## Overview of the calculated surface energy and mean nearest-neighbour distance of films with (001) faces that contain oxygen

The table reports surface energy and mean nearest-neighbour distance for 9 films with (001) faces that contain oxygen. These values were not measured but calculated, with MACE-MPA-0 in MACE.

```
crystal       crystal structure    film  surface energy (J/m²)  mean nearest-neighbour distance (Å)
AlInO3(001)                C2/m  11.7 Å                    1.4                                 1.85
RuO2(001)                rutile   7.7 Å                    1.7                                 1.92
IrO2(001)                rutile   6.3 Å                    2.0                                 1.92
MgZn2O3(001)               Immm   9.0 Å                    1.4                                 2.08
Sr2VO4(001)              I4/mmm  12.6 Å                    0.6                                 2.12
In2O3(001)                 C2/m  19.8 Å                    0.8                                 2.14
LaLuO3(001)                Pnma   5.8 Å                    1.2                                 2.18
Ba2IrO4(001)             I4/mmm  13.2 Å                    0.4                                 2.25
Ba2SnO4(001)             I4/mmm  19.9 Å                    0.5                                 2.28
```

The largest mean nearest-neighbour distance in the table is found for Ba2SnO4(001) (2.28 Å), and the smallest mean nearest-neighbour distance for AlInO3(001) (1.85 Å). Crystals with a larger mean nearest-neighbour distance tend to have a lower surface energy. Counter to the trend, LaLuO3(001) shows a surface energy of 1.2 J/m², which is higher than the 0.6 J/m² found for Sr2VO4(001), even though LaLuO3(001) has the larger mean nearest-neighbour distance (2.18 Å against 2.12 Å).